We calculated the volume per atom, density and formation energy of 10 crystals that contain arsenic with BEEF-vdW, using VASP, and collected the results in the table below.

```
crystal           volume per atom (Å³)  density (g/cm³)  formation energy (eV/atom)
SrMg2As2 (P-3m1)                25.747            3.690                      -0.965
MgBeGe2As4 (I-4)                23.185            4.282                      -0.178
Al2SbAs (P-6m2)                 21.328            4.879                      -0.042
InBAsP (R3m)                    19.261            4.990                       0.022
BSbAsP (R3m)                    19.341            5.118                       0.015
As2SeO2 (I4/mmm)                15.024            5.765                      -0.459
BaBiAsO6 (P312)                 16.217            5.885                      -1.592
AlNi5As (P4/mmm)                12.421            7.551                      -0.365
GaNi5As (P4/mmm)                12.524            8.299                      -0.280
MoAs (NiAs type)                16.455            8.622                      -0.145
```

As a rule, a higher density comes with a smaller volume per atom here, with some exceptions. MoAs and As2SeO2 go against this. MoAs has the higher density (8.622 g/cm³ against 5.765 g/cm³), yet its volume per atom is larger (16.455 Å³ against 15.024 Å³). MoAs has more room per atom than As2SeO2, yet it is denser. Its atoms are simply heavier on average: 85.4 u for MoAs, 52.2 u for As2SeO2.